Calculated volume per atom and band gap for crystals that contain selenium

The table below lists volume per atom and band gap for 10 crystals that contain selenium, all calculated with LDA in Quantum ESPRESSO.

```
crystal    structure  volume per atom (Å³)  band gap (eV)
Mg3CdSe4       P-43m                25.759          1.916
WSe2        P6_3/mmc                19.527          0.845
WMoSe4         P-6m2                19.402          0.756
BaBeSe2         P3m1                27.385          0.722
MoSeS          P-3m1                18.136          0.516
TaSeS          P-6m2                19.613          0.000
NbWTe2Se2      P-6m2                22.147          0.000
Cd3TeSe2       P-3m1                22.908          0.000
Li2NbSe2       P-4m2                19.592          0.000
Hg4SeS3         P3m1                25.458          0.000
```

Volume per atom and band gap show no clear relation here. Between WSe2 and Li2NbSe2 there is little difference in volume per atom (19.527 Å³ vs. 19.592 Å³), but a clear one in band gap (0.845 eV vs. 0.000 eV).